The table below lists the minimum optical phonon frequency and maximum zone-centre phonon frequency without LO shift of 16 crystals that contain phosphorus, as calculated with PET-OMAD-S in UPET 0.3.1. Unlike the other columns, the mean atomic mass derives from the chemical formula alone.

\begin{tabular}{lrrr}
\hline
crystal & min. optical phonon at Γ (cm⁻¹) & mean atomic mass (u) & max. phonon at Γ, no LO shift (cm⁻¹) \\
\hline
In5Bi2AsP2 (Cm) & 28 & 112.9 & 304.9 \\
AlGa3Bi3P (Cm) & 25 & 111.8 & 366.2 \\
Ga3BiSbP (P3m1) & 31 & 95.1 & 323.5 \\
Cd3Pd3P2 (Pm) & 58 & 89.8 & 363.9 \\
WP2 (P6\_3/mmc) & 72 & 81.9 & 526.6 \\
GaIn3SbP3 (R3m) & 53 & 78.6 & 305.7 \\
TaNb2P3 (Cc) & 115 & 76.6 & 394.9 \\
SiPbP2 (I-42d) & 38 & 74.3 & 486.5 \\
Zn3Ag3AsP2 (P-6) & -107 & 73.0 & 281.9 \\
AlIn3As2P2 (Pmm2) & 51 & 72.9 & 377.4 \\
AlTlPN (R3m) & -94 & 69.1 & 747.2 \\
MoP (Pnma) & 176 & 63.5 & 418.4 \\
In2B3As2P3 (R3m) & -26 & 50.5 & 752.0 \\
SiGe5P8 (Pm) & -152 & 45.6 & 503.8 \\
AlGa3PN3 (P3m1) & 82 & 38.6 & 649.3 \\
KTi2PC (P4mm) & 81 & 35.6 & 567.9 \\
\hline
\end{tabular}

A tendency is apparent: where the maximum zone-centre phonon frequency without LO shift is higher, the mean atomic mass is usually lower. One exception is AlGa3Bi3P, compared with Zn3Ag3AsP2. Although the maximum zone-centre phonon frequency without LO shift of AlGa3Bi3P is higher (366.2 cm⁻¹ against 281.9 cm⁻¹), its mean atomic mass (111.8 u) is higher than that of Zn3Ag3AsP2 (73.0 u). In5Bi2AsP2 and GaIn3SbP3 have almost equal maximum zone-centre phonon frequencies without LO shift, 304.9 cm⁻¹ and 305.7 cm⁻¹. Their mean atomic masses, however, are clearly different: 112.9 u and 78.6 u. For the 3 crystals in the table that contain bismuth, the mean maximum zone-centre phonon frequency without LO shift amounts to 331.5 cm⁻¹. The remaining crystals average 490.4 cm⁻¹. At 752.0 cm⁻¹, the maximum zone-centre phonon frequency without LO shift of In2B3As2P3 is the highest in this set. That of Zn3Ag3AsP2, at 281.9 cm⁻¹, is the lowest.

For clarity, imaginary phonon frequencies are listed in the table as negative numbers. Any such entry indicates that the structure is unstable in this form.